Values of maximum zone-centre phonon frequency without LO shift, elastic constant C33 and bulk modulus for 10 crystals of three elements are given below. They were calculated with UPET at the PET-OMat-S level.

```
crystal    structure  max. phonon at Γ, no LO shift (cm⁻¹)  C33 (GPa)  bulk modulus (GPa)
NbMo3N4        P-6m2                                   621     741.50                 345
Fe4Si3Ge          R3                                   448     379.45                 197
Ga4InN5          R3m                                   688     337.08                 151
Ru4Si3Ge          R3                                   420     334.85                 187
MnFeP          P-62m                                   442     299.55                 181
Co2NiCu       I4/mmm                                   265     244.34                 183
Co3Cu3Pt2       P4mm                                   244     231.94                 172
FeCo3Se8         R-3                                   267     188.19                 110
ZrTiSi         P-62m                                   421     176.71                 128
CaMnZn        P4/nmm                                   193      43.97                  34
```

The elastic constant C33 ranges from 43.97 GPa for CaMnZn to 741.50 GPa for NbMo3N4. Where the bulk modulus is higher, the elastic constant C33 is mostly higher too. An exception: Co2NiCu has a higher bulk modulus than Ga4InN5 (183 GPa against 151 GPa), yet its elastic constant C33 of 244.34 GPa is lower than the 337.08 GPa of Ga4InN5.